Maximum atomic spin moment, degree of spin polarisation near the Fermi level and density of states near the Fermi level computed for crystals of three elements

For 9 crystals of three elements, maximum atomic spin moment, degree of spin polarisation near the Fermi level and density of states near the Fermi level were calculated with WC using SIESTA 5.4.2. The results are given below.

```
crystal            max. spin moment of an atom (μB)  degree of spin polarisation (%)  DOS within 0.2 eV of the Fermi level (states/eV per atom)
FeHSe2 (Pnnm)                                 1.102                            29.60                                                        0.6
NbRuO4 (Cmmm)                                 0.135                             9.92                                                        0.7
BeCo3O4 (I-42m)                               2.417                            52.24                                                        1.0
SrFeO2 (P4/mmm)                               2.871                            67.78                                                        0.5
TiVO4 (Cmmm)                                  0.910                            99.49                                                        0.5
ZrVN2 (P-3m1)                                 0.829                            19.77                                                        0.6
LaFe3Sn2 (P6/mmm)                             2.291                            19.17                                                        0.9
FeHS2 (Pnnm)                                  0.712                             6.84                                                        0.4
Fe3NiPt2 (P4/mmm)                             3.092                            69.36                                                        1.0
```

Crystals with a larger maximum atomic spin moment mostly have a higher degree of spin polarisation near the Fermi level as well. BeCo3O4 and TiVO4 deviate from this tendency. BeCo3O4 has the larger maximum atomic spin moment of the two (2.417 μB against 0.910 μB), yet its degree of spin polarisation near the Fermi level is lower than that of TiVO4 (52.24 % against 99.49 %). Splitting the table into the 5 crystals that contain iron and the remainder gives mean maximum atomic spin moments of 2.014 μB and 1.073 μB, respectively. Of all entries, Fe3NiPt2 has the largest maximum atomic spin moment, 3.092 μB, and NbRuO4 the smallest, 0.135 μB.